Results for films with (110) faces: band gap and ionisation energy

Here are 11 films with (110) faces. For each one we give the band gap and ionisation energy, calculated with optB88-vdW in SIESTA. The structures used here come from an earlier relaxation with PBE.

```
crystal      crystal structure             film  band gap (eV)  ionisation energy (eV)
YNbO4(110)                C2/c            4.8 Å            3.7                   6.307
LiGaS2(110)              I-42d            6.0 Å            2.7                   6.206
Ca3BN3(110)             P4/mmm            5.1 Å            1.1                   2.764
HgTe(110)          zinc blende            4.7 Å            1.6                   5.299
SiO2(110)                  I-4           12.5 Å            3.8                   8.291
SiC(110)           zinc blende  9.3 Å, H-capped            2.2                   5.342
In2AsP(110)              I-42d            4.3 Å            1.7                   5.288
ScAuGe(110)       half-Heusler            4.4 Å            0.4                   4.084
SiGeO4(110)             C222_1           15.2 Å            4.0                   8.397
TiPtSi(110)       half-Heusler           10.4 Å            0.2                   4.055
MgHfN2(110)              I-42d            6.9 Å            1.2                   3.766
```

In most cases a larger band gap goes with a higher ionisation energy. Ca3BN3(110) and TiPtSi(110) break the pattern. Ca3BN3(110) has the larger band gap, at 1.1 eV against 0.2 eV. Its ionisation energy, 2.764 eV, is lower than the 4.055 eV of TiPtSi(110). MgHfN2(110) against ScAuGe(110) breaks the tendency too. The band gap is 1.2 eV for MgHfN2(110) and 0.4 eV for ScAuGe(110), so MgHfN2(110) has the larger band gap. Even so, MgHfN2(110) has the lower ionisation energy, with 3.766 eV against 4.084 eV. Among the crystals that contain oxygen, 3 in all, the mean band gap is 3.8 eV. Among the others it is 1.4 eV. The band gap spans a range from 0.2 eV for TiPtSi(110) to 4.0 eV for SiGeO4(110).